The table below lists the formation energy, effective electron mass and mean nearest-neighbour distance of 10 crystals of four elements, all calculated with PBEsol in VASP.

| crystal | structure | formation energy (eV/atom) | electron mass (mₑ) | mean nearest-neighbour distance (Å) |
|---|---|---|---|---|
| ZnCd3Se2S2 | Pm | -0.60 | 0.090 | 2.4698 |
| YGaInN3 | Imm2 | -0.57 | 0.104 | 2.2053 |
| Al3GaBiSb3 | Pmm2 | -0.05 | 0.113 | 2.6723 |
| Mg2Zn3CdSe6 | P3m1 | -0.81 | 0.114 | 2.4881 |
| Mg5HgSe5S | Cm | -1.07 | 0.163 | 2.5396 |
| Ga2In2GeO8 | C2/m | -1.79 | 0.232 | 1.8811 |
| ScAl6GaN8 | P1 | -1.39 | 0.295 | 1.9040 |
| GdAlGa2O6 | R3 | -2.61 | 0.332 | 1.9458 |
| Mg4HfSnO8 | P2/m | -2.73 | 0.390 | 2.0348 |
| Ba3HfTi2O9 | P-3m1 | -3.31 | 0.606 | 2.1601 |

The effective electron mass is largest for Ba3HfTi2O9 (0.606 mₑ) and smallest for ZnCd3Se2S2 (0.090 mₑ). The formation energy tends to run against the effective electron mass, being lower for most crystals whose effective electron mass is larger. Al3GaBiSb3 and ZnCd3Se2S2 go against this tendency: with an effective electron mass of 0.113 mₑ, Al3GaBiSb3 exceeds ZnCd3Se2S2 (0.090 mₑ) in this respect, yet its formation energy, -0.05 eV/atom, is higher than that of ZnCd3Se2S2, -0.60 eV/atom. For the 4 crystals that contain oxygen, the mean effective electron mass comes to 0.390 mₑ, and for the rest it comes to 0.146 mₑ.